The table below holds the layer spacing and mean nearest-neighbour distance of 14 sheets that contain tellurium. All values were calculated with vdW-DF-C09 in SIESTA 5.4.2.

```
crystal	form	layer spacing (Å)	mean nearest-neighbour distance (Å)
Sb2Te2Se	2 layers	9.9028	2.9831
ScSbTe2Se	3 layers	9.9605	2.8895
HfTeS	3 layers	6.2622	2.6510
WMoTe2S2	2 layers	6.5357	2.5276
Mo2Te3Se	2 layers	6.8956	2.6476
ZrTeSe	2 layers	6.4021	2.7550
CoTe2	3 layers	5.5559	2.5485
GeBi2Te3Se	2 layers	13.7529	3.0030
SrZrTe6	2 layers	12.6298	3.0954
BiSbTe3	2 layers	10.1836	3.0646
MoTe2	3 layers	7.0139	2.7407
LaTe3	2 layers	12.9412	3.1951
GaSbTeSe2	2 layers	10.5676	2.6183
Bi2Te3	2 layers	10.2452	3.1122
```

No crystal in the table exceeds the mean nearest-neighbour distance of LaTe3 (3.1951 Å), and none falls below that of WMoTe2S2 (2.5276 Å). Crystals with a larger layer spacing tend to have a larger mean nearest-neighbour distance as well. A counterexample is GaSbTeSe2, whose layer spacing of 10.5676 Å is larger than the 9.9028 Å of Sb2Te2Se, while its mean nearest-neighbour distance, 2.6183 Å, is smaller than the 2.9831 Å found for Sb2Te2Se.